For 14 point defects in crystals that contain zinc, the maximum gap near the Fermi level, change in volume per atom and distance to the site's neighbours were computed with PBEsol. The program used was VASP. The table summarises the results.

| crystal | crystal structure | defect | max. gap near the Fermi level (eV) | change in volume (%) | mean distance to neighbours (Å) |
|---|---|---|---|---|---|
| KZn2BCl2O3 | R32 | Se-doped, cell of 36 atoms | 2.97 | 1.139 | 2.3325 |
| Mg2ZnO3 | P-3m1 | Al-doped, cell of 24 atoms | 2.96 | 1.217 | 2.0005 |
| ScZnGaO4 | R3m | F-doped, cell of 28 atoms | 2.08 | 2.282 | 2.2705 |
| Sc2ZnSnO6 | R3 | Bi-doped, cell of 40 atoms | 1.97 | 1.590 | 2.2470 |
| ZnS | P6_3mc | 5.56% P | 1.80 | 0.153 | 2.2969 |
| Zn4SeS3 | P3m1 | 8.33% As | 1.34 | 0.753 | 2.3787 |
| MgZnO2 | P-4m2 | Ag-doped, cell of 32 atoms | 0.99 | 1.492 | 2.1845 |
| LiZnP | half-Heusler | 12.5% Ga | 0.97 | 1.490 | 2.4870 |
| ZnCdGe2P4 | I-4 | In-doped, cell of 32 atoms | 0.94 | 1.085 | 2.5419 |
| ZnSnO3 | R3c | Au-doped, cell of 40 atoms | 0.80 | 1.745 | 2.1822 |
| ZnCdSeS | Pmm2 | Ag-doped, cell of 32 atoms | 0.78 | −0.864 | 2.5192 |
| MgZnCdO3 | Cm | Al-doped, cell of 36 atoms | 0.77 | −0.443 | 1.8002 |
| Mg2Zn4Te3S3 | P3m1 | P-doped, cell of 36 atoms | 0.73 | 0.084 | 2.3952 |
| Zn3SeS2 | R3m | 25% Cl | 0.38 | 5.415 | 2.6082 |

We find no clear connection between maximum gap near the Fermi level and change in volume per atom among these crystals. It is useful to divide the table into two groups. For the 3 crystals that contain cadmium, the mean change in volume per atom is −0.074 %. For the other crystals it is 1.578 %. Of the crystals in the table, Zn3SeS2 with 25% Cl has the largest change in volume per atom, 5.415 %, and Ag-doped ZnCdSeS has the smallest, −0.864 %.